A table of minimum direct gap and ionisation energy for films that contain gallium

The minimum direct gap and ionisation energy of 9 films that contain gallium were calculated with vdW-DF2 in SIESTA, and the results are collected in the following table. Before these calculations, the structures were relaxed with PBEsol, a different method.

<table>
<tr><th>crystal</th><th>crystal structure</th><th>film</th><th>minimum direct gap (eV)</th><th>ionisation energy (eV)</th></tr>
<tr><td>GaN(10-10)</td><td>wurtzite</td><td>5.5 Å</td><td>2.01</td><td>5.95</td></tr>
<tr><td>GaInN2(11-20)</td><td>P3m1</td><td>5.0 Å</td><td>0.55</td><td>5.53</td></tr>
<tr><td>Al2Ga2InP5(11-20)</td><td>R3m</td><td>5.9 Å</td><td>0.73</td><td>5.59</td></tr>
<tr><td>GaInSbAs(11-20)</td><td>R3m</td><td>10.8 Å</td><td>0.51</td><td>4.76</td></tr>
<tr><td>AlGaInN3(11-20)</td><td>P3m1</td><td>9.8 Å</td><td>1.09</td><td>5.58</td></tr>
<tr><td>Ga2O3(100)</td><td>C2/m</td><td>6.0 Å</td><td>2.14</td><td>7.41</td></tr>
<tr><td>InGaZnO4(11-20)</td><td>R3m</td><td>5.0 Å</td><td>1.18</td><td>6.09</td></tr>
<tr><td>GaAgSe2(110)</td><td>I-42d</td><td>6.3 Å</td><td>1.56</td><td>5.99</td></tr>
<tr><td>GaInP2(110)</td><td>I-42d</td><td>6.0 Å</td><td>0.92</td><td>5.49</td></tr>
</table>

- As a rule, though not without exceptions, a higher ionisation energy goes together with a larger minimum direct gap in this table.
- One exception is InGaZnO4(11-20) compared with GaN(10-10). Its ionisation energy of 6.09 eV exceeds the 5.95 eV of GaN(10-10), while its minimum direct gap of 1.18 eV is smaller than the 2.01 eV of GaN(10-10).
- Of all the crystals in the table, Ga2O3(100) has the highest ionisation energy, 7.41 eV, and GaInSbAs(11-20) the lowest, 4.76 eV.